This table holds 6 crystals of space group Fm-3m. For each one it gives the lattice parameter a and density, as calculated with PBEsol+D4 in GPAW 26.7.0.

| crystal | a (Å) | density (g/cm³) |
|---|---|---|
| Ti3Sn | 6.476 | 6.41 |
| Ti3Ta | 6.418 | 8.16 |
| Ta3Ru | 6.374 | 16.52 |
| Ti3Al | 6.343 | 4.44 |
| Ti3Si | 6.185 | 4.82 |
| Fe3Ge | 5.628 | 8.95 |

In this table, the lattice parameter a and the density show no clear relation. The lattice parameter a is largest for Ti3Sn (6.476 Å) and smallest for Fe3Ge (5.628 Å).